Crystals of space group P3m1: calculated band gaps

Below, 11 crystals of space group P3m1 are listed together with their band gaps, which were obtained from r2SCANh calculations in VASP. The structures used here had been relaxed beforehand with PBE. The mean atomic mass in the table is not a result of the calculations but follows from the formula.

| crystal | band gap (eV) | mean atomic mass (u) |
|---|---|---|
| Si2GeSn | 0.0 | 62 |
| Ga2InSbAs2 | 0.2 | 88 |
| ZnHgTeSe | 0.6 | 118 |
| In2AsP | 0.8 | 84 |
| Ga2AsP | 1.6 | 61 |
| ScCuS2 | 1.8 | 43 |
| Al2GaP3 | 2.4 | 36 |
| Al2AsP | 2.6 | 40 |
| MgZn2O3 | 2.6 | 34 |
| ScBN2 | 3.1 | 21 |
| BaSr2Ti3O9 | 3.4 | 40 |

Crystals with a larger band gap tend to have a lower mean atomic mass. An exception is found in BaSr2Ti3O9 and MgZn2O3: the band gap of BaSr2Ti3O9 is larger (3.4 eV against 2.6 eV), yet its mean atomic mass is higher (40 u against 34 u). For BaSr2Ti3O9 a band gap of 3.4 eV was obtained, the largest in the set, and for Si2GeSn one of 0.0 eV, the smallest. A steady fall of the band gap is found down the group in the series Al2AsP 2.6 eV, Ga2AsP 1.6 eV, In2AsP 0.8 eV.